Mean nearest-neighbour distance and minimum direct gap for a set of crystals of space group Fm-3m

The table below lists the calculated mean nearest-neighbour distance and minimum direct gap of 11 crystals of space group Fm-3m, obtained with PBE+D3 in CP2K. Calculations of this kind do not show whether all of these crystals can be made, and some of them exist only on paper.

| crystal | mean nearest-neighbour distance (Å) | minimum direct gap (eV) |
|---|---|---|
| Cs2AgSbBr6 | 3.06 | 1.94 |
| K2LuAgCl6 | 2.80 | 3.92 |
| Rb2SnBr6 | 2.93 | 0.95 |
| Cs2LiInBr6 | 2.97 | 1.41 |
| K3Bi | 3.75 | 0.27 |
| Ba2SbPO6 | 2.06 | 2.26 |
| Rb2SnCl6 | 2.75 | 2.17 |
| K2NaAlF6 | 2.10 | 6.90 |
| Li3Bi | 2.86 | 1.34 |
| Cs2InAgBr6 | 2.99 | 0.22 |
| Li3Sb | 2.79 | 2.63 |

Of all entries, K3Bi shows the largest mean nearest-neighbour distance (3.75 Å), while Ba2SbPO6 shows the smallest (2.06 Å). Next, set mean nearest-neighbour distance against minimum direct gap. On the whole, the crystals with a larger mean nearest-neighbour distance are those with a smaller minimum direct gap.

Cs2AgSbBr6 runs against this trend. Its mean nearest-neighbour distance is larger than that of Rb2SnBr6 (3.06 Å against 2.93 Å), yet its minimum direct gap is larger (1.94 eV against 0.95 eV). Similar mean nearest-neighbour distance does not guarantee similar minimum direct gap, as Ba2SbPO6 (2.06 Å, 2.26 eV) and K2NaAlF6 (2.10 Å, 6.90 eV) show.